The table lists the maximum gap near the Fermi level and maximum atomic spin moment of 9 point defects in crystals that contain yttrium, all calculated with PBE in CP2K 2026.2. Before these calculations, all structures were relaxed with a different method, PBEsol.

| crystal | crystal structure | defect | max. gap near the Fermi level (eV) | max. spin moment of an atom (μB) |
|---|---|---|---|---|
| YTaO4 | P2/c | As-doped, cell of 24 atoms | 1.151 | 0.6 |
| YNbO4 | P2/c | 12.5% N | 1.855 | 0.7 |
| Y2O3 | P-3m1 | H interstitial, cell of 31 atoms | 3.820 | 0.3 |
| Cs2YAgCl6 | Fm-3m | Te-doped, cell of 30 atoms | 2.267 | 0.9 |
| LaYNb2O8 | C2 | Nb vacancy (site 1 of 2), cell of 23 atoms | 2.589 | 0.4 |
| YScSi2O7 | C2 | 4.76% N | 2.661 | 0.9 |
| Y2TeO6 | R-3 | Y vacancy, cell of 35 atoms | 2.276 | 0.6 |
| YAlO3 | R-3c | 12.5% Cd | 4.533 | 0.1 |
| Y2Mn2O7 | Fd-3m | Y vacancy, cell of 43 atoms | 0.497 | 2.9 |

The maximum atomic spin moment is largest for the Y vacancy in Y2Mn2O7 at 2.9 μB and smallest for YAlO3 with 12.5% Cd at 0.1 μB. The maximum atomic spin moment and the maximum gap near the Fermi level tend to move in opposite directions. Where the maximum atomic spin moment is larger, the maximum gap near the Fermi level is mostly smaller. Compare YScSi2O7 with 4.76% N and As-doped YTaO4: the maximum atomic spin moment is 0.9 μB for YScSi2O7 with 4.76% N and 0.6 μB for As-doped YTaO4, while the maximum gap near the Fermi level is 2.661 eV and 1.151 eV. Against the tendency, the maximum gap near the Fermi level of YScSi2O7 with 4.76% N is larger.